### A table of Poisson's ratio and Debye temperature for crystals of space group Pmmm

The values in the following table, the Poisson's ratio and Debye temperature of 13 crystals of space group Pmmm, were obtained from SevenNet-0 calculations in SevenNet. Unlike the other columns, the mean atomic mass is not calculated but taken from the chemical formula.

| crystal | mean atomic mass (u) | Poisson's ratio | elastic Debye temperature (K) |
|---|---|---|---|
| ScHfGa4 | 83.7 | 0.43 | 179.88 |
| Cu2AuPd6Sn3 | 109.9 | 0.42 | 185.43 |
| NiAuPd4Sn2 | 114.8 | 0.40 | 209.61 |
| InNiCuAg | 86.2 | 0.39 | 229.20 |
| Fe2PdPt | 103.3 | 0.30 | 306.80 |
| FeCoNiPd | 70.0 | 0.34 | 329.55 |
| MnCoNi5Ir | 74.9 | 0.36 | 353.59 |
| BaSrCoNiO5 | 47.0 | 0.34 | 364.22 |
| MnFe2CoNi4 | 57.5 | 0.33 | 368.18 |
| HfTa3O8 | 70.8 | 0.36 | 374.16 |
| GeSnO4 | 42.6 | 0.29 | 570.41 |
| KNaTaNbO6 | 43.2 | 0.27 | 600.41 |
| SnSiO4 | 35.1 | 0.29 | 668.63 |

On the whole, the Poisson's ratio is lower where the Debye temperature is higher, although the rule is not strict. One exception is HfTa3O8, which has a higher Debye temperature than Fe2PdPt (374.16 K against 306.80 K) but a higher Poisson's ratio (0.36 against 0.30). Among these crystals, KNaTaNbO6 has the lowest Poisson's ratio, 0.27, and ScHfGa4 the highest, 0.43.